Below are 9 crystals of three elements. Their transverse speed of sound, volume per atom and shear modulus were computed at the PET-MAD-S 1.6 level with UPET 0.3.1.

| crystal | transverse speed of sound (km/s) | volume per atom (Å³) | shear modulus (GPa) |
|---|---|---|---|
| Na3Ag5Se4 (P-43m) | 1.396 | 22.830 | 10.9 |
| Na9Sb2P (Immm) | 2.359 | 24.271 | 15.3 |
| Nb6SnPb (Pm-3) | 2.447 | 18.987 | 57.8 |
| Ga4P3F3 (C2) | 2.606 | 16.957 | 28.5 |
| Pd4Si3Ge (Pm) | 2.746 | 15.105 | 60.4 |
| Ga4As3N (P-43m) | 2.863 | 19.439 | 45.3 |
| Al4CoRu3 (Im-3m) | 3.998 | 12.850 | 121.4 |
| Ga5InN6 (P4/mmm) | 4.182 | 10.000 | 132.5 |
| Ca4S3O (Pm-3m) | 4.226 | 21.253 | 47.5 |

- Compare any two crystals in the table. In most cases, the one with the higher shear modulus has the smaller volume per atom.
- An example against the trend is Ca4S3O compared with Ga4P3F3. With 47.5 GPa against 28.5 GPa, Ca4S3O has the higher shear modulus. Its volume per atom, however, is larger: 21.253 Å³ against 16.957 Å³.
- The shear modulus ranges from 10.9 GPa for Na3Ag5Se4 to 132.5 GPa for Ga5InN6. So Ga5InN6 has the highest value, and Na3Ag5Se4 has the lowest.